The following table gives transverse speed of sound, bulk modulus, mean nearest-neighbour distance and longitudinal speed of sound for 12 crystals that contain cobalt. Each value is a calculated one. The method is MACE-MPA-0, and the program is MACE.

```
crystal      structure  transverse speed of sound (km/s)  bulk modulus (GPa)  mean nearest-neighbour distance (Å)  longitudinal speed of sound (km/s)
CoCu2Ag         P6/mmm                              2.16                88.1                               2.5399                                 4.3
Co2NiCu3Ir2         P1                              2.50               196.2                               2.5069                                 4.9
ZrHfCoP         P2_1/m                              2.69               140.8                               2.4859                                 5.0
TiTa2Co8Mo        P3m1                              2.60               200.1                               2.4787                                 5.2
CdCo6Ge6        P6/mmm                              2.61               158.3                               2.4493                                 5.2
CoRuH3            Cmcm                              2.23               169.5                               1.6713                                 5.3
Co10AgPd3           Pm                              2.96               175.3                               2.4899                                 5.5
Ti3CoPd2Ge3       Amm2                              2.90               152.4                               2.4949                                 5.6
Co2Ni2SiGe3         Pm                              2.96               149.4                               2.3348                                 5.6
AlCo6Cu         P4/mmm                              2.92               172.7                               2.4971                                 5.7
Co2Ni3Cu            Cm                              3.09               183.5                               2.4552                                 5.8
CoRh            P4/nmm                              3.32               233.3                               2.5391                                 6.1
```

In most cases, a higher transverse speed of sound comes with a higher longitudinal speed of sound. ZrHfCoP and CoRuH3 go against this trend. ZrHfCoP has the higher transverse speed of sound of the two, 2.69 km/s against 2.23 km/s. Yet its longitudinal speed of sound is lower: 5.0 km/s against 5.3 km/s. The transverse speed of sound is highest for CoRh, at 3.32 km/s. It is lowest for CoCu2Ag, at 2.16 km/s.